None of the values in this table are measured. The band gaps of these 8 crystals of space group I-42m come from PBEsol+D3 calculations carried out in GPAW 26.7.0. Before these calculations, the structures had been relaxed with r2SCAN, which is not the method used for the values here. The mean atomic mass follows from the formula of each crystal and was not calculated.

```
crystal     mean atomic mass (u)  band gap (eV)
CdCu2PbTe4                 119.6          0.000
CdCu2SnTe4                 108.6          0.000
BeCdPb2As4                 104.4          0.000
BeCdSn2As4                  82.3          0.000
InCd2CuS4                   66.4          0.174
Be2InCuS4                   40.6          1.524
Be2GaCuS4                   34.9          2.262
Be2AlCuS4                   29.6          2.274
```

The series Be2AlCuS4 2.274 eV, Be2GaCuS4 2.262 eV, Be2InCuS4 1.524 eV swaps one element for its heavier neighbour in the same group, and the band gap falls throughout. In most cases, going to a crystal with a higher mean atomic mass brings a smaller band gap. If we split the table, the 5 crystals that contain cadmium average 0.035 eV in band gap, and the rest average 2.020 eV.